## Table of elastic constant C12 and band gap for crystals of three elements

Listed here are 13 crystals of three elements, each with its elastic constant C12 and band gap as calculated in CP2K at the optB88-vdW level.

```
crystal      structure  C12 (GPa)  band gap (eV)
SrIBr             P3m1         10           3.91
Cs2SnI6          Fm-3m         11           0.00
ReSeS              R3m         12           0.00
Hf3Te5Se            R3         18           0.00
Sc2Te2Se          R-3m         21           0.31
ZnPbSe2           P3m1         24           0.62
HfSnSe4          P-3m1         26           0.42
InBSb2             R3m         33           0.00
ReTeS           P6_3mc         33           0.00
Ba2ZrO4         I4/mmm         55           3.14
ReSnS4           P-6m2         82           0.00
HfPdSn    half-Heusler         91           0.43
LuPd2Sn        Heusler        107           0.00
```

No clear trend links the band gap to the elastic constant C12 in the data shown here.